For 9 crystals of space group P3m1, the table gives net spin moment per atom, degree of spin polarisation near the Fermi level and density of states near the Fermi level. The values come from LDA calculations that I run in VASP. For the structures, I rely on relaxations done with PBE+D3(BJ) before the present calculations. The mean atomic mass is not a calculated result. It follows from the formula alone.

```
crystal   net moment per atom (μB)  degree of spin polarisation (%)  DOS within 0.2 eV of the Fermi level (states/eV per atom)  mean atomic mass (u)
HfVPtSe6                     0.131                               61                                                        0.3                  99.8
VSnSe3S                      0.164                               49                                                        0.4                  73.1
HfTaVTe6                     0.085                                7                                                        0.6                 130.7
VSnSe2S2                     0.171                               65                                                        0.4                  65.3
VPBr                         0.339                               70                                                        0.8                  53.9
VSnTe4                       0.238                               52                                                        0.8                 113.3
VInTe3                       0.401                               93                                                        0.7                 109.7
V2Se3S                       0.072                                7                                                        1.0                  61.8
VPbSe3S                      0.180                               50                                                        0.6                  87.9
```

I see a tendency for the net spin moment per atom to be larger in crystals whose degree of spin polarisation near the Fermi level is higher. HfVPtSe6 and VPbSe3S go against this: HfVPtSe6 has the higher degree of spin polarisation near the Fermi level (61 % against 50 %), yet its net spin moment per atom is smaller, 0.131 μB against 0.180 μB.